### C-axis phonon-limited resistivity at 300 K, c-axis Drude plasma energy and formation energy of crystals that contain oxygen

This entry covers 10 crystals that contain oxygen. Their c-axis phonon-limited resistivity at 300 K, c-axis Drude plasma energy and formation energy were calculated with r2SCAN, using the unnamed code.

| crystal | c-axis phonon-limited resistivity at 300 K (μΩ cm) | c-axis Drude plasma energy (eV) | formation energy (eV/atom) |
|---|---|---|---|
| CuO (P4_2/mmc) | 24.0 | 4.67 | -0.711 |
| PdRhO2 (R-3m) | 2621.3 | 0.24 | -0.739 |
| IrO2 (rutile) | 12.5 | 3.19 | -0.948 |
| Lu2Y2O (P4/mmm) | 82.1 | 3.50 | -1.167 |
| NbVCO (P3m1) | 54.6 | 2.31 | -1.290 |
| SrAgO2 (P4/mmm) | 465.5 | 0.69 | -1.666 |
| Ti2O (CdI2 type) | 12.5 | 4.78 | -1.991 |
| CaCuO2 (P4/mmm) | 260.0 | 0.58 | -1.995 |
| Sc2AsO (R-3m) | 73.0 | 4.37 | -2.156 |
| Sc2O (I4_1/amd) | 40.1 | 3.11 | -2.168 |

In this table, the c-axis Drude plasma energy tends to be lower where the c-axis phonon-limited resistivity at 300 K is higher. Compare Lu2Y2O with NbVCO. The c-axis phonon-limited resistivity at 300 K of Lu2Y2O is higher, at 82.1 μΩ cm versus 54.6 μΩ cm. Its c-axis Drude plasma energy, at 3.50 eV versus 2.31 eV, is higher all the same.